## Density of states near the Fermi level and work function of selected films that contain niobium

The density of states near the Fermi level and work function of 13 films that contain niobium were calculated with PBE, using VASP, and are collected in the table.

| crystal | crystal structure | film | DOS within 0.2 eV of the Fermi level (states/eV per atom) | work function (eV) |
|---|---|---|---|---|
| NbReSi4(100) | C2/m | 11.9 Å | 0.484 | 5.062 |
| Ti2Nb5(110) | C2/m | 9.0 Å | 1.500 | 4.134 |
| TiTa2NbSi4(100) | – | 7 Å, Nb at the surface | 0.750 | 4.088 |
| Hf3NbN4(100) | C2/m | 10.4 Å | 0.503 | 4.070 |
| Hf3NbCdPt(100) | – | 12 Å, Nb at the surface | 1.138 | 4.067 |
| NbSi2(0001) | – | 13 Å, Nb at the surface | 0.690 | 4.046 |
| Nb2CO(10-10) | R-3m | 3.7 Å | 0.447 | 3.779 |
| HfNbO4(001) | I4_1/a | 10.4 Å | 0.582 | 3.749 |
| ZrNbN2(11-20) | P-6m2 | 4.6 Å | 0.786 | 3.659 |
| HfNbC2(11-20) | R-3m | 9.7 Å | 0.377 | 3.631 |
| Zr2NbN3(10-10) | – | 8 Å, Nb at the surface | 0.408 | 3.546 |
| Hf5NbC6(010) | C2/m | 14.7 Å | 0.291 | 3.368 |
| HfTaNbC3(110) | I4mm | 4.5 Å | 0.394 | 3.214 |

On the whole, the work function is larger where the density of states near the Fermi level is higher. Compare ZrNbN2(11-20) with NbReSi4(100): the density of states near the Fermi level is 0.786 states/eV per atom and 0.484 states/eV per atom respectively, so ZrNbN2(11-20) has the higher density of states near the Fermi level, yet its work function is smaller (3.659 eV against 5.062 eV).